### Calculated band gap and surface energy of films with (100) faces

The table below lists the band gap and surface energy of 15 films with (100) faces, as I calculated them with HSE06 in the unnamed plane-wave code.

| crystal | crystal structure | film | band gap (eV) | surface energy (J/m²) |
|---|---|---|---|---|
| Mg2CdSeS2(100) | Cmc2_1 | 6.2 Å | 3.7 | 0.57 |
| Mg2ZnCd2S5(100) | Imm2 | 6.0 Å | 3.1 | 0.53 |
| SrAlGaSe4(100) | P4/nbm | 11.5 Å | 3.1 | 0.21 |
| Zn4BeTe2Se3(100) | Imm2 | 8.1 Å | 2.6 | 0.28 |
| ZnCd4Te4Se(100) | I-4m2 | 4.5 Å | 2.6 | 0.20 |
| Zn4CdTeSe4(100) | Imm2 | 8.2 Å | 2.4 | 0.29 |
| InAg2BS4(100) | I-4 | 13.9 Å | 2.3 | 0.60 |
| BaAgSeF(100) | P4/nmm | 8.6 Å | 2.0 | 0.55 |
| CdHgS2(100) | Pna2_1 | 7.2 Å | 2.0 | 0.25 |
| SrB2C2(100) | I4/mcm | 10.8 Å | 1.8 | 1.96 |
| ZnHgSe2(100) | Pna2_1 | 10.7 Å | 1.7 | 0.21 |
| Ca2PtO4(100) | Pbam | 14.3 Å | 1.6 | 1.97 |
| Mg2ZnCdSe4(100) | I-42m | 14.8 Å | 1.5 | 1.06 |
| Sr2MgSb2(100) | Cmc2_1 | 4.7 Å | 1.0 | 0.68 |
| GeSn4Te5(100) | I4 | 14.7 Å | 0.9 | 0.20 |

The surface energy and the band gap do not appear to be related in any clear way here.